For 6 crystals of space group P-62m that contain silver, we calculated elastic constant C44, Young's modulus, lattice parameter a and elastic constant C12 with SevenNet-0, using SevenNet. The results are given in the following table.

| crystal | C44 (GPa) | Young's modulus (GPa) | a (Å) | C12 (GPa) |
|---|---|---|---|---|
| Ag6Si2B | 7.95 | 16 | 7.77 | 67 |
| Zr6Ga2Ag | 19.99 | 32 | 8.08 | 96 |
| CaAgP | 20.67 | 63 | 7.08 | 53 |
| CaAgAs | 22.26 | 56 | 7.27 | 38 |
| Ca3Ag3As2P | 22.11 | 59 | 7.19 | 41 |
| ZnNiAg | 35.78 | 51 | 6.20 | 106 |

There is a general tendency for the lattice parameter a to be smaller in crystals whose elastic constant C44 is higher. Not every pair follows the rule. For CaAgAs the elastic constant C44 is 22.26 GPa and for CaAgP it is 20.67 GPa, yet the lattice parameter a of CaAgAs (7.27 Å) is larger than that of CaAgP (7.08 Å). The lattice parameter a ranges from 6.20 Å for ZnNiAg to 8.08 Å for Zr6Ga2Ag.